Calculated heat capacity at 300 K, elastic constant C44 and formation energy of crystals of space group P-43m that contain antimony

Below are 8 crystals of space group P-43m that contain antimony with their heat capacity at 300 K, elastic constant C44 and formation energy. The values come from PBEsol calculations in VASP 6.6.1.

```
crystal,isobaric heat capacity at 300 K (J/(K·mol of atoms)),C44 (GPa),formation energy (eV/atom)
Ga4SbP3,22.6,57,-0.2749
Al4SbP3,21.4,52,-0.3998
Ga4Sb3As,23.8,41,-0.1492
Al4Sb3As,22.7,39,-0.1684
In4SbP3,23.2,36,-0.1289
Ga3InSb4,24.0,32,-0.0966
AlIn3Sb4,23.9,29,-0.0772
In4Sb3As,24.2,27,-0.0921
```

- The extremes of heat capacity at 300 K are In4Sb3As with 24.2 J/(K·mol of atoms) and Al4SbP3 with 21.4 J/(K·mol of atoms).
- Where the formation energy is higher, the heat capacity at 300 K is mostly higher too.
- In4SbP3 and Ga4Sb3As go against this: In4SbP3 has the higher formation energy (−0.1289 eV/atom against −0.1492 eV/atom), yet its heat capacity at 300 K is lower (23.2 J/(K·mol of atoms) against 23.8 J/(K·mol of atoms)).
- Along Al4Sb3As 22.7 J/(K·mol of atoms), Ga4Sb3As 23.8 J/(K·mol of atoms), In4Sb3As 24.2 J/(K·mol of atoms), where one element moves down its group, the heat capacity at 300 K rises throughout.
- Splitting the table, the 3 crystals that contain phosphorus average 22.4 J/(K·mol of atoms) in heat capacity at 300 K, while the others average 23.7 J/(K·mol of atoms).